This table contains 9 films with (010) faces that contain nitrogen. Their surface energy, mean nearest-neighbour distance, electron affinity and band gap were computed in the unnamed plane-wave code with r2SCAN.

```
crystal          crystal structure    film  surface energy (J/m²)  mean nearest-neighbour distance (Å)  electron affinity (eV)  band gap (eV)
In5AsP3N(010)                 Imm2   8.2 Å                  0.676                                 2.42                     4.5           0.58
CdGeN2(010)                 Pna2_1   3.4 Å                  1.445                                 1.86                     4.1           1.65
YGaIn2N4(010)                   Cm   8.9 Å                  1.253                                 2.03                     3.6           0.92
Sc3GaIn2N6(010)               C2/m  14.4 Å                  2.150                                 2.16                     3.2           0.95
YInB2N4(010)                    Cm   7.2 Å                  0.134                                 1.65                     2.9           1.50
Sc2InN3(010)                  Immm   4.6 Å                  1.131                                 2.19                     2.3           1.87
Sc3AlN4(010)                  C2/m   6.2 Å                  2.631                                 1.98                     2.2           1.44
ScAlN2(010)                 Pna2_1   3.4 Å                  1.726                                 1.84                     2.0           2.49
SrN6(010)                     Fddd   8.6 Å                  0.403                                 1.38                     1.8           3.93
```

A tendency is seen for the band gap to fall as the electron affinity rises: a larger electron affinity mostly goes with a smaller band gap. This tendency is not followed by CdGeN2(010) and Sc3GaIn2N6(010). Although CdGeN2(010) has the larger electron affinity (4.1 eV, compared with 3.2 eV for Sc3GaIn2N6(010)), its band gap of 1.65 eV is larger than the 0.95 eV of Sc3GaIn2N6(010).

Averaged over the 5 crystals that contain indium, the band gap is 1.16 eV, while the remaining crystals average 2.38 eV. The band gap ranges from 0.58 eV for In5AsP3N(010) to 3.93 eV for SrN6(010).